Calculated density and mean nearest-neighbour distance for crystals that contain oxygen

This table holds calculated density and mean nearest-neighbour distance for 8 crystals that contain oxygen. The method was PET-OMat-S, and the program UPET.

```json
[
  {"crystal": "CsClO4", "structure": "F-43m", "density (g/cm³)": 2.914, "mean nearest-neighbour distance (Å)": 1.7913},
  {"crystal": "SO3", "structure": "R-3c", "density (g/cm³)": 4.119, "mean nearest-neighbour distance (Å)": 1.6989},
  {"crystal": "MgZnSn2O6", "structure": "Cm", "density (g/cm³)": 4.871, "mean nearest-neighbour distance (Å)": 2.0094},
  {"crystal": "WSnO5", "structure": "Pmc2_1", "density (g/cm³)": 5.187, "mean nearest-neighbour distance (Å)": 1.8933},
  {"crystal": "ZrSnO4", "structure": "P2_1/c", "density (g/cm³)": 5.886, "mean nearest-neighbour distance (Å)": 2.0949},
  {"crystal": "ZrSnO3", "structure": "cubic perovskite", "density (g/cm³)": 5.897, "mean nearest-neighbour distance (Å)": 2.2589},
  {"crystal": "WO3", "structure": "R-3c", "density (g/cm³)": 6.731, "mean nearest-neighbour distance (Å)": 1.9286},
  {"crystal": "Ta2NbWO8", "structure": "C2/m", "density (g/cm³)": 8.595, "mean nearest-neighbour distance (Å)": 2.0361}
]
```

The density ranges from 2.914 g/cm³ for CsClO4 to 8.595 g/cm³ for Ta2NbWO8. The data show that a larger mean nearest-neighbour distance is usually found alongside a higher density. One departure from this concerns WO3 and ZrSnO4. Although the density of WO3 is higher, at 6.731 g/cm³ against 5.886 g/cm³, its mean nearest-neighbour distance is smaller, at 1.9286 Å against 2.0949 Å. Another exception is found for Ta2NbWO8 and ZrSnO3. Although Ta2NbWO8 has the higher density (8.595 g/cm³, against 5.897 g/cm³ for ZrSnO3), its mean nearest-neighbour distance of 2.0361 Å is smaller than that of ZrSnO3, which is 2.2589 Å. The 3 crystals that contain tungsten have a mean density of 6.838 g/cm³. The others have a mean of 4.737 g/cm³.